Table of density, mean nearest-neighbour distance and formation energy for crystals that contain cadmium

Calculated values only: density, mean nearest-neighbour distance and formation energy of 13 crystals that contain cadmium, obtained with Quantum ESPRESSO 7.5 at the PBE level.

| crystal | structure | density (g/cm³) | mean nearest-neighbour distance (Å) | formation energy (eV/atom) |
|---|---|---|---|---|
| Cd2AuPtPb2 | F222 | 12.2 | 2.9301 | -0.1136 |
| Sr2Cd5Pt5 | P-6m2 | 11.0 | 2.8774 | -0.4640 |
| CdAg2 | Immm | 9.7 | 2.9640 | -0.0554 |
| CdNi3C | Pm-3m | 8.7 | 2.0902 | -0.0227 |
| Sr2Cd5Ag5 | P-6m2 | 7.4 | 2.9794 | -0.2148 |
| La2GaCd | Amm2 | 6.6 | 3.1064 | -0.3942 |
| La2CdSn | Amm2 | 6.5 | 3.1735 | -0.5447 |
| Cd2Hg2Te2SeS | Pmm2 | 6.4 | 2.7018 | -0.3225 |
| CdHgS2 | P-4m2 | 5.9 | 2.5775 | -0.3843 |
| CdHF | half-Heusler | 5.6 | 2.3323 | -0.7995 |
| Cd4B3SbO10 | Cm | 5.5 | 1.6564 | -1.6493 |
| Cd8TeSe7 | P3m1 | 5.4 | 2.6939 | -0.6047 |
| ZnCd4Te3S2 | R3m | 5.2 | 2.6537 | -0.5037 |

Broadly, where the formation energy is higher, the density is higher too. Sr2Cd5Ag5 and Sr2Cd5Pt5 go against this: Sr2Cd5Ag5 has the higher formation energy (-0.2148 eV/atom against -0.4640 eV/atom), yet its density is lower, 7.4 g/cm³ against 11.0 g/cm³. Mean density: 5.7 g/cm³ for the 3 crystals that contain tellurium, 7.9 g/cm³ for all others. At 12.2 g/cm³, the density of Cd2AuPtPb2 is the highest in the set, while ZnCd4Te3S2 sits at the bottom with 5.2 g/cm³.